## Maximum shift of a host atom and density of states near the Fermi level across point defects in crystals that contain calcium

So what we're looking at is maximum shift of a host atom and density of states near the Fermi level for 9 point defects in crystals that contain calcium, all calculated with r2SCAN in VASP.

| crystal | crystal structure | defect | max. shift of a host atom (Å) | DOS within 0.4 eV of the Fermi level (states/eV per atom) |
|---|---|---|---|---|
| CaCd3 | Cu3Au type | Ca interstitial, cell of 33 atoms | 0.831 | 0.48 |
| Ca3LaSi8 | P-4m2 | O interstitial, cell of 25 atoms | 0.360 | 0.27 |
| CaRh2 | cubic Laves | N interstitial, cell of 25 atoms | 0.357 | 0.82 |
| CaCo2P2 | I4/mmm | P-on-Co antisite, cell of 25 atoms | 0.176 | 0.42 |
| CaAg | Cmcm | Ca vacancy, cell of 23 atoms | 0.133 | 0.50 |
| Ca2Pd3Ge | R-3m | Ca-on-Ge antisite, cell of 24 atoms | 0.119 | 0.43 |
| CaPd3O4 | Pm-3n | Ca vacancy, cell of 31 atoms | 0.108 | 0.26 |
| CaMg2 | P6_3/mmc | Mg-on-Ca antisite, cell of 36 atoms | 0.079 | 0.59 |
| CaPd2P2 | I4/mmm | Pd vacancy, cell of 24 atoms | 0.073 | 0.36 |

Among these crystals, the N interstitial in CaRh2 has the highest density of states near the Fermi level, 0.82 states/eV per atom, while the Ca vacancy in CaPd3O4 has the lowest, 0.26 states/eV per atom. For maximum shift of a host atom and density of states near the Fermi level, there's no clear pattern across the table.